Density and mean nearest-neighbour distance of crystals of space group Pm

Each row holds one of 17 crystals of space group Pm, with its density and mean nearest-neighbour distance as calculated by PET-OMat-S+D3(BJ) in UPET 0.3.1.

| crystal | density (g/cm³) | mean nearest-neighbour distance (Å) |
|---|---|---|
| KNaH2Se2 | 2.841 | 1.933 |
| In8Se5S3 | 5.165 | 2.594 |
| Bi4Sb4TeSe5S6 | 6.377 | 2.792 |
| Si2GeSn2CN8 | 4.913 | 1.715 |
| ZrSi4GeN8 | 3.901 | 1.762 |
| Sb8Te3Se9 | 6.173 | 2.723 |
| AlIn3P4 | 4.270 | 2.451 |
| Mg4ZnCdAs4 | 4.694 | 2.625 |
| Sb4SeS3I4 | 5.513 | 2.740 |
| SiGe3Sn2N8 | 5.326 | 1.844 |
| V3Al3N8 | 3.502 | 1.808 |
| Bi2Sb2TeSe4S | 6.758 | 2.830 |
| MgHgSe2 | 5.761 | 2.589 |
| W3MoTe2S6 | 7.763 | 2.454 |
| Ga8Se5S3 | 4.634 | 2.405 |
| TaInSe2S2 | 6.262 | 2.523 |
| Al8Se5S3 | 3.128 | 2.377 |

The table's largest mean nearest-neighbour distance belongs to Bi2Sb2TeSe4S (2.830 Å), its smallest to Si2GeSn2CN8 (1.715 Å). The data show a tendency for the density to follow the mean nearest-neighbour distance, so crystals with a larger mean nearest-neighbour distance mostly show a higher density. The tendency does not hold for Sb4SeS3I4 and W3MoTe2S6. Although Sb4SeS3I4 has a larger mean nearest-neighbour distance (2.740 Å, against 2.454 Å for W3MoTe2S6), its density of 5.513 g/cm³ is lower than the 7.763 g/cm³ of W3MoTe2S6. These calculations do not show whether all of these crystals can be made, and some exist only on paper.